Change in volume per atom and maximum gap near the Fermi level of point defects in crystals that contain germanium

Listed below are 8 point defects in crystals that contain germanium, each with its change in volume per atom and maximum gap near the Fermi level, all calculated with PBE as implemented in VASP 6.6.1.

```
crystal	crystal structure	defect	change in volume (%)	max. gap near the Fermi level (eV)
Si3Ge3N8	Imm2	Sb-doped, cell of 28 atoms	5.3	1.8
Si5GeN8	I-4	Sb-doped, cell of 28 atoms	5.1	1.3
MgGeN2	R-3m	Sb-doped, cell of 28 atoms	6.2	1.1
Si6GeC5	P31m	N-doped, cell of 36 atoms	-0.4	1.6
TiPtGe	half-Heusler	Au-doped, cell of 24 atoms	0.9	0.9
HfTiGe2O8	I-4m2	Ga-doped, cell of 24 atoms	0.9	2.8
Si4Ge	Imma	Bi-doped, cell of 30 atoms	2.0	0.3
Si2GeN4	Cc	6.25% C	1.1	1.7
```

The change in volume per atom ranges from −0.4 % for N-doped Si6GeC5 to 6.2 % for Sb-doped MgGeN2. No clear relation between the maximum gap near the Fermi level and the change in volume per atom is evident in this table. Separating out the 4 crystals that contain nitrogen gives a mean change in volume per atom of 4.4 % for this group and 0.8 % for the others.